Listed below are 6 films that contain cobalt together with their work function, net spin moment per atom and density of states near the Fermi level, each obtained from a PBE calculation in SIESTA. The geometries used here are not relaxed with the same method as the properties. They come from an earlier relaxation with PBEsol.

| crystal | crystal structure | film | work function (eV) | net moment per atom (μB) | DOS within 0.2 eV of the Fermi level (states/eV per atom) |
|---|---|---|---|---|---|
| FeCo2Ni2(100) | C2/m | 7.1 Å | 4.225 | 1.525 | 1.16 |
| CoRu3(100) | Imm2 | 5.3 Å | 4.212 | 0.364 | 1.53 |
| AlFeCo2(110) | Heusler | 4.0 Å | 4.502 | 1.251 | 1.03 |
| Fe2Co3Ni(110) | Pmm2 | 8.1 Å | 4.696 | 1.835 | 1.08 |
| FeCo(100) | Cmmm | 6.9 Å | 3.620 | 2.270 | 0.98 |
| CoRh(10-11) | R-3m | 9.0 Å | 4.496 | 0.991 | 1.45 |

The net spin moment per atom ranges from 0.364 μB for CoRu3(100) up to 2.270 μB for FeCo(100). On balance, a larger net spin moment per atom goes with a lower density of states near the Fermi level in this set. FeCo2Ni2(100) and AlFeCo2(110) illustrate an exception: the net spin moment per atom of FeCo2Ni2(100) (1.525 μB) is larger than that of AlFeCo2(110) (1.251 μB), but the density of states near the Fermi level of FeCo2Ni2(100) (1.16 states/eV per atom) is higher than that of AlFeCo2(110) (1.03 states/eV per atom).